# Volume per atom and basal-plane Drude plasma energy of crystals that contain chromium

I calculated the volume per atom and basal-plane Drude plasma energy of 6 crystals that contain chromium with PBEsol, using Quantum ESPRESSO, and the values are collected in the table below. The column with the mean atomic mass is taken from the formula, not from the calculations.

| crystal | volume per atom (Å³) | basal-plane Drude plasma energy (eV) | mean atomic mass (u) |
|---|---|---|---|
| CrWCN (P3m1) | 9.15 | 4.52 | 65.46 |
| VCr (P4/mmm) | 11.95 | 6.87 | 51.47 |
| VCr (P4/nmm) | 11.93 | 7.31 | 51.47 |
| CrP2 (P6/mmm) | 12.57 | 7.54 | 37.98 |
| TiCrCN (R3m) | 8.96 | 4.64 | 31.47 |
| CrB2 (P6/mmm) | 7.35 | 5.27 | 24.54 |

I see a general trend: a higher basal-plane Drude plasma energy usually comes with a larger volume per atom. Compare CrB2 with CrWCN. The basal-plane Drude plasma energy of CrB2 is 5.27 eV, that of CrWCN 4.52 eV, but the volume per atom of CrB2, 7.35 Å³, is smaller than that of CrWCN, 9.15 Å³. The spread in basal-plane Drude plasma energy is set by CrP2, at 7.54 eV, and CrWCN, at 4.52 eV.